# Calculated maximum zone-centre phonon frequency without LO shift, isotopically pure lattice thermal conductivity at 300 K and density of crystals that contain phosphorus

Table contents: maximum zone-centre phonon frequency without LO shift, isotopically pure lattice thermal conductivity at 300 K and density of 11 crystals that contain phosphorus, from r2SCAN calculations performed with VASP 6.6.1.

```
crystal	structure	max. phonon at Γ, no LO shift (cm⁻¹)	lattice thermal conductivity at 300 K, single isotopes (W/(m K))	density (g/cm³)
In4SbP3	P-43m	299.5	20	5.009
BaMg2AsP	P3m1	303.8	6	3.728
In2AsP	P3m1	327.5	40	5.147
AlGa2Sb2P	P3m1	359.9	23	4.665
AlInAsP	R3m	419.2	39	4.239
AlGaAsP	R3m	427.7	51	3.899
Al3InP4	I-42m	448.1	31	3.067
AlP	P4_2/mnm	467.8	54	2.247
Al3AsPN	Imm2	534.9	25	3.257
CsBe4P3	P4/mmm	616.3	10	3.172
P3N5	Imm2	1202.0	89	3.636
```

Among the listed crystals, maximum zone-centre phonon frequency without LO shift is highest for P3N5 (1202.0 cm⁻¹) and lowest for In4SbP3 (299.5 cm⁻¹). A higher maximum zone-centre phonon frequency without LO shift is mostly accompanied by a lower density. Compared with Al3InP4, P3N5 has a higher maximum zone-centre phonon frequency without LO shift (1202.0 cm⁻¹ against 448.1 cm⁻¹), while its density is higher (3.636 g/cm³ against 3.067 g/cm³).